We calculated the formation energy, transverse speed of sound and Poisson's ratio for 8 crystals that contain lead with PET-MAD-S 1.6 in UPET, and the results are listed below.

\begin{tabular}{lrrrr}
\hline
crystal & structure & formation energy (eV/atom) & transverse speed of sound (km/s) & Poisson's ratio \\
\hline
Sc3PbC & Pm-3m & -0.841 & 3.32 & 0.1969 \\
Sr3PbF8 & Cmmm & -3.856 & 2.52 & 0.3053 \\
Zr10ZnCdPb6 & P-31m & -0.406 & 2.41 & 0.2446 \\
PbS & rock salt & -0.708 & 1.93 & 0.2910 \\
Pb4SeS3 & Pmmm & -0.697 & 1.84 & 0.2938 \\
Pb2SeS & Imma & -0.689 & 1.78 & 0.2949 \\
SnPb3 & P-4m2 & 0.148 & 1.27 & 0.3369 \\
NaPb3 & Cu3Au type & -0.164 & 1.14 & 0.3425 \\
\hline
\end{tabular}

As a general tendency, the formation energy is lower where the transverse speed of sound is higher. The trend is not followed by Zr10ZnCdPb6 and Pb4SeS3. The transverse speed of sound of Zr10ZnCdPb6 is higher (2.41 km/s, against 1.84 km/s for Pb4SeS3), while the formation energy of Zr10ZnCdPb6, at -0.406 eV/atom, is higher than the -0.697 eV/atom of Pb4SeS3. The highest formation energy belongs to SnPb3 (0.148 eV/atom), and the lowest to Sr3PbF8 (-3.856 eV/atom).